Below are 14 films with (100) faces that contain silicon. For each, work function, mean nearest-neighbour distance and surface energy were computed with r2SCAN in the unnamed plane-wave code.

| crystal | crystal structure | film | work function (eV) | mean nearest-neighbour distance (Å) | surface energy (J/m²) |
|---|---|---|---|---|---|
| LuRu2Si2(100) | I4/mmm | 6.2 Å | 4.47 | 2.48 | 2.40 |
| BaPt4Si4(100) | I4/m | 12.7 Å | 4.18 | 2.47 | 1.27 |
| W2MoSi4Ge2(100) | Fmm2 | 9.2 Å | 4.36 | 2.54 | 2.15 |
| Hf2Si(100) | I4/mcm | 13.0 Å | 2.86 | 2.70 | 2.78 |
| Ni2SiGe(100) | P2_1 | 4.5 Å | 4.66 | 2.33 | 0.72 |
| TiSi2(100) | Cmcm | 5.3 Å | 4.34 | 2.50 | 2.22 |
| Pt2SiGe(100) | Pmma | 5.0 Å | 4.81 | 2.44 | 0.66 |
| MoSiGe(100) | I4mm | 11.5 Å | 4.75 | 2.59 | 2.44 |
| NiRuSi2(100) | Pmn2_1 | 6.0 Å | 4.74 | 2.28 | 2.15 |
| ZrSi(100) | Pnma | 6.9 Å | 2.62 | 2.56 | 2.43 |
| CoNiSi2(100) | P2_1 | 13.2 Å | 5.00 | 2.26 | 1.93 |
| PdSi(100) | Pnma | 5.5 Å | 5.03 | 2.40 | 1.63 |
| NbSi2(100) | I4/mmm | 4.9 Å | 4.32 | 2.56 | 2.33 |
| WMoSi4(100) | Cmmm | 4.6 Å | 4.20 | 2.51 | 2.32 |

Crystals with a higher surface energy tend to have a larger mean nearest-neighbour distance. Compare CoNiSi2(100) with Pt2SiGe(100). The surface energy is 1.93 J/m² for CoNiSi2(100) and 0.66 J/m² for Pt2SiGe(100). The mean nearest-neighbour distance is 2.26 Å and 2.44 Å. So CoNiSi2(100) has the higher surface energy and yet the smaller mean nearest-neighbour distance. At the top for mean nearest-neighbour distance stands Hf2Si(100), with 2.70 Å. At the bottom stands CoNiSi2(100), with 2.26 Å.